In this section we turn to 11 crystals that contain copper, whose densities of states near the Fermi level were calculated with PBEsol using Quantum ESPRESSO and are set out in the table below. The mean atomic mass in the table is not a result of the calculations but follows directly from the chemical formula.

| crystal | structure | mean atomic mass (u) | DOS within 0.2 eV of the Fermi level (states/eV per atom) |
|---|---|---|---|
| AlCu | WC type | 45.3 | 0.234 |
| Al4CuRu | I422 | 45.4 | 0.493 |
| Al2Cu3 | C2/m | 48.9 | 0.223 |
| Al5CuRu4 | P-6m2 | 60.3 | 0.491 |
| Ti4Cu3Ag | Amm2 | 61.2 | 0.607 |
| NiCu3 | Pmmm | 62.3 | 0.511 |
| AlCu2Ag2 | I4mm | 74.0 | 0.262 |
| NiCu2Sn | Pmmn | 76.1 | 0.417 |
| CuGe4Te2Se3 | I4mm | 84.6 | 0.401 |
| CuRh2 | I4/mmm | 89.8 | 1.403 |
| InCu3Au3Sn | Pmm2 | 126.9 | 0.332 |

In this table the mean atomic mass does not follow the density of states near the Fermi level in any evident manner. The highest density of states near the Fermi level in the table belongs to CuRh2 and the lowest to Al2Cu3, the two values being 1.403 states/eV per atom and 0.223 states/eV per atom.